Calculated values of defect formation energy and maximum shift of a host atom for point defects in crystals that contain silver

The following table contains calculated defect formation energy and maximum shift of a host atom for 10 point defects in crystals that contain silver. The calculations were done with PET-OMat-S in UPET.

| crystal | crystal structure | defect | defect formation energy (eV) | max. shift of a host atom (Å) |
|---|---|---|---|---|
| Ni7Ag | Fm-3m | Ag-on-Ni antisite (next to 2 Ag and 10 Ni), cell of 32 atoms | -0.4 | 0.07 |
| InAg3 | P-3m1 | Ag-on-In antisite, cell of 36 atoms | -0.1 | 0.05 |
| Li4InAg2Bi | R3m | Li-on-Ag antisite (next to 1 Bi, 3 In and 10 Li), cell of 32 atoms | 0.0 | 0.06 |
| In2CuAgS4 | I-4 | Ag-on-Cu antisite, cell of 32 atoms | 0.3 | 0.20 |
| AgSn2 | fluorite | Sn vacancy, cell of 23 atoms | 0.7 | 0.10 |
| NaAgCl2 | P2/m | Ag vacancy (site 2 of 2), cell of 23 atoms | 0.7 | 0.34 |
| K2AgBi | Cmcm | Bi vacancy, cell of 31 atoms | 1.9 | 0.24 |
| CaAgAs | P-62m | As vacancy (next to 6 Ag and 3 Ca), cell of 26 atoms | 2.0 | 0.18 |
| GaAgO2 | P6_3/mmc | Ga interstitial, cell of 33 atoms | 2.2 | 1.43 |
| La3AgSiS7 | P6_3 | Ar interstitial, cell of 25 atoms | 3.0 | 0.98 |

In this set, the defect formation energy is highest for the Ar interstitial in La3AgSiS7 and lowest for the Ag-on-Ni antisite in Ni7Ag. As a rule, though with some exceptions, I find a larger maximum shift of a host atom for crystals whose defect formation energy is higher. This does not hold for the As vacancy in CaAgAs and the Ag vacancy in NaAgCl2. Although the defect formation energy of the As vacancy in CaAgAs is higher (2.0 eV compared with 0.7 eV), its maximum shift of a host atom of 0.18 Å is smaller than the 0.34 Å of the Ag vacancy in NaAgCl2. Defect energies refer to neutral defects, with atoms exchanged with the pure elements.